## Band gaps of crystals of space group I-4

The table below lists the band gaps of 11 crystals of space group I-4, as calculated with LDA in Quantum ESPRESSO. Before the calculations, the structures were relaxed with PBEsol. The column for mean atomic mass follows from the formula of each crystal and does not depend on the calculations.

```
crystal     band gap (eV)  mean atomic mass (u)
Sc2AlGaN4           2.667                  30.3
Au2SnPbTe4          0.000                 153.8
LiGa2AgTe4          0.922                  95.6
Al2GaInN4           2.070                  36.8
Be2GeSnP4           0.747                  41.7
GaInCu2S4           0.292                  55.0
Al2GaBN4            3.024                  23.8
ScAl2GaN4           3.055                  28.1
Ag2SnPbTe4          0.000                 131.5
HfSi4GeN8           2.381                  34.0
YGaCu2S4            1.275                  51.7
```

Those 5 crystals in the table that contain nitrogen average 2.639 eV in band gap, while the others average 0.539 eV. A larger band gap is usually accompanied by a lower mean atomic mass in this table. Not every crystal fits. LiGa2AgTe4 has a larger band gap than Be2GeSnP4 (0.922 eV against 0.747 eV), but a higher mean atomic mass (95.6 u against 41.7 u).

Such calculations leave open whether every crystal listed can be made. Some exist only on paper.